# Calculated density of states near the Fermi level, density and volume per atom of crystals that contain platinum

Values of density of states near the Fermi level, density and volume per atom are given for 9 crystals that contain platinum. All were obtained from HSE06 calculations performed with the unnamed code.

\begin{tabular}{lrrrr}
\hline
crystal & structure & DOS within 0.2 eV of the Fermi level (states/eV per atom) & density (g/cm³) & volume per atom (Å³) \\
\hline
PtSn2 & Pnnm & 0.42 & 10.30 & 23.2 \\
Cd2Pt & antifluorite & 0.26 & 10.59 & 21.9 \\
ScAu7Pt & Imm2 & 0.31 & 17.12 & 17.4 \\
ZrPtGe2 & P4/nmm & 0.41 & 10.41 & 17.2 \\
Al3Pt2 & P-3m1 & 0.16 & 9.84 & 15.9 \\
Pt3Rh & P4/mmm & 1.16 & 19.37 & 14.7 \\
Pt2Rh & I4/mmm & 1.30 & 18.69 & 14.6 \\
Pt3Ru3W2 & P-6m2 & 0.54 & 18.17 & 14.3 \\
NiPtSiGe & Pmn2\_1 & 0.23 & 10.40 & 14.2 \\
\hline
\end{tabular}

Of the crystals listed, Pt3Rh has the highest density (19.37 g/cm³) and Al3Pt2 the lowest (9.84 g/cm³). Where the density of states near the Fermi level is higher, the density is mostly higher too. PtSn2 and Cd2Pt are one exception. PtSn2 has the higher density of states near the Fermi level of the two, 0.42 states/eV per atom compared with 0.26 states/eV per atom, while its density, 10.30 g/cm³, is lower than that of Cd2Pt, 10.59 g/cm³.